### Results for crystals of space group P6_422 that contain silicon: density and lattice parameter a

The table below lists the density and lattice parameter a of 6 crystals of space group P6_422 that contain silicon, all of which were calculated with PBE in Quantum ESPRESSO 7.5.

| crystal | density (g/cm³) | a (Å) |
|---|---|---|
| SiO2 | 2.371 | 5.11 |
| NbSi2 | 5.599 | 4.81 |
| TaSi2 | 8.954 | 4.81 |
| WSi2 | 9.761 | 4.61 |
| VSi2 | 4.641 | 4.57 |
| CrSi2 | 5.036 | 4.41 |

The lattice parameter a ranges from 4.41 Å for CrSi2 up to 5.11 Å for SiO2. Knowing the density of a crystal in this table tells us little about its lattice parameter a.